What follows is a table of 9 crystals of space group Pmc2_1 that contain silicon with their Poisson's ratio, lattice parameter c, transverse speed of sound and longitudinal speed of sound, each value calculated with PET-OMat-S in UPET 0.3.1.

```
crystal   Poisson's ratio  c (Å)  transverse speed of sound (km/s)  longitudinal speed of sound (km/s)
ZrNbSi2              0.25  6.800                             3.978                                 6.9
VCo2WSi2             0.27  6.018                             3.689                                 6.6
Ni2SiGe              0.33  5.324                             2.823                                 5.6
NiIrSi2              0.31  5.473                             2.932                                 5.6
ZrPdSi2              0.34  7.091                             2.703                                 5.5
PdIrSi2              0.30  5.531                             2.830                                 5.3
PtIrSi2              0.31  5.502                             2.611                                 5.0
PdPtSi2              0.33  5.603                             2.500                                 5.0
HfPdSi2              0.36  7.165                             2.136                                 4.6
```

As far as this table goes, the lattice parameter c shows no clear dependence on the Poisson's ratio. The mean lattice parameter c is 5.502 Å for the 3 crystals that contain iridium and 6.333 Å for all the others.